This table gives electron affinity and band gap for 18 films that contain oxygen. The values are not measured. They were calculated with HSE06@PBE, using GPAW. The crystal structures were relaxed beforehand with a different method, PBE.

```json
[
  {"crystal": "GeO2(100)", "crystal structure": "rutile", "film": "15.6 Å", "electron affinity (eV)": 6.332, "band gap (eV)": 3.3},
  {"crystal": "LiGaO2(110)", "crystal structure": "P4/mmm", "film": "8.5 Å", "electron affinity (eV)": 4.840, "band gap (eV)": 2.2},
  {"crystal": "MgZnO2(010)", "crystal structure": "Pmc2_1", "film": "17.0 Å", "electron affinity (eV)": 4.091, "band gap (eV)": 3.7},
  {"crystal": "KSeClO3(001)", "crystal structure": "–", "film": "7 Å, Se at the surface", "electron affinity (eV)": 4.079, "band gap (eV)": 2.3},
  {"crystal": "MgZn5O6(10-10)", "crystal structure": "P31m", "film": "4.9 Å", "electron affinity (eV)": 4.058, "band gap (eV)": 3.6},
  {"crystal": "TaBiO4(110)", "crystal structure": "I4_1/amd", "film": "10.6 Å", "electron affinity (eV)": 4.008, "band gap (eV)": 4.4},
  {"crystal": "NbNO(110)", "crystal structure": "I4_1md", "film": "9.7 Å", "electron affinity (eV)": 3.985, "band gap (eV)": 3.0},
  {"crystal": "SnPbO2(110)", "crystal structure": "Imma", "film": "7.9 Å", "electron affinity (eV)": 3.037, "band gap (eV)": 2.1},
  {"crystal": "ZrHfO4(100)", "crystal structure": "Cmmm", "film": "13.8 Å", "electron affinity (eV)": 2.936, "band gap (eV)": 5.6},
  {"crystal": "ZrO2(100)", "crystal structure": "P4_2/mnm", "film": "9.8 Å", "electron affinity (eV)": 2.901, "band gap (eV)": 5.9},
  {"crystal": "TaAlO4(110)", "crystal structure": "C2/m", "film": "7.2 Å", "electron affinity (eV)": 2.561, "band gap (eV)": 5.9},
  {"crystal": "NaAlO2(010)", "crystal structure": "Pna2_1", "film": "3.5 Å", "electron affinity (eV)": 2.470, "band gap (eV)": 4.2},
  {"crystal": "MgO(110)", "crystal structure": "zinc blende", "film": "9.8 Å", "electron affinity (eV)": 2.465, "band gap (eV)": 4.4},
  {"crystal": "HfO2(001)", "crystal structure": "rutile", "film": "6.4 Å", "electron affinity (eV)": 1.952, "band gap (eV)": 5.7},
  {"crystal": "MgGeO3(0001)", "crystal structure": "R-3", "film": "13.9 Å", "electron affinity (eV)": 1.820, "band gap (eV)": 5.3},
  {"crystal": "Li6TeO6(10-11)", "crystal structure": "R-3", "film": "5.0 Å", "electron affinity (eV)": 1.770, "band gap (eV)": 4.3},
  {"crystal": "Y2HfO5(001)", "crystal structure": "Cmcm", "film": "16.3 Å", "electron affinity (eV)": 1.060, "band gap (eV)": 4.5},
  {"crystal": "KClO3(100)", "crystal structure": "Pnma", "film": "13.8 Å", "electron affinity (eV)": 0.724, "band gap (eV)": 6.9}
]
```

The band gap is largest for KClO3(100), at 6.9 eV, and smallest for SnPbO2(110), at 2.1 eV. The band gap and the electron affinity tend to move in opposite directions: a larger band gap usually goes with a smaller electron affinity. The tendency does not hold for ZrO2(100) and Li6TeO6(10-11). For ZrO2(100), the band gap is 5.9 eV and the electron affinity is 2.901 eV. For Li6TeO6(10-11), they are 4.3 eV and 1.770 eV. So ZrO2(100) has the larger band gap but the larger electron affinity. The tendency also fails for MgZnO2(010) and SnPbO2(110). MgZnO2(010) has the larger band gap of the two (3.7 eV and 2.1 eV), yet the electron affinity of MgZnO2(010), 4.091 eV, is larger than the 3.037 eV of SnPbO2(110).